The table lists the maximum zone-centre phonon frequency without LO shift, minimum optical phonon frequency, elastic constant C13 and elastic constant C44 of 8 crystals of space group P3m1, calculated with MACE-MPA-0+D3(BJ) in MACE 0.3.16.

| crystal | max. phonon at Γ, no LO shift (cm⁻¹) | min. optical phonon at Γ (cm⁻¹) | C13 (GPa) | C44 (GPa) |
|---|---|---|---|---|
| GaBP2 | 545.1 | 121.74 | 82.57 | 48.36 |
| LaScO3 | 566.0 | 123.22 | 78.47 | 55.56 |
| AlGa2AsP2 | 425.5 | 65.72 | 50.46 | 35.62 |
| MgZn2Se3 | 318.7 | 25.82 | 36.91 | 16.43 |
| In4SbAs2P | 316.4 | 29.74 | 34.00 | 17.73 |
| Al2CS | 726.3 | 151.70 | 33.35 | 32.22 |
| Mg3Cd3Se5S | 351.1 | 22.04 | 32.64 | 11.94 |
| TiSnSeS3 | 354.3 | 29.12 | 7.41 | 9.06 |

A higher elastic constant C13 mostly goes with a higher elastic constant C44, though not in every case. Compared with Al2CS, MgZn2Se3 has a higher elastic constant C13 (36.91 GPa versus 33.35 GPa) and yet a lower elastic constant C44 (16.43 GPa versus 32.22 GPa). LaScO3 has the highest elastic constant C44 (55.56 GPa) and TiSnSeS3 the lowest elastic constant C44 (9.06 GPa).